**Computed mean nearest-neighbour distance and effective hole mass of crystals of space group I4/mmm**

Listed below are 6 crystals of space group I4/mmm together with their mean nearest-neighbour distance and effective hole mass. The values come from PBEsol calculations performed in GPAW.

```
crystal        mean nearest-neighbour distance (Å)  hole mass (mₑ)
Rb2CdCl4                                    2.7571             0.7
Cs2BaSnBr2Cl4                               3.0709             0.5
MgPb2SeS2                                   2.7177             0.4
CsAuCl3                                     2.6110             0.2
CsAuI2Cl                                    2.8418             0.1
CsAuI3                                      2.9593             0.1
```

Of all entries, Cs2BaSnBr2Cl4 shows the largest mean nearest-neighbour distance (3.0709 Å). At the other end stands CsAuCl3, with 2.6110 Å. Within this table, knowing the mean nearest-neighbour distance of a crystal gives little indication of its effective hole mass.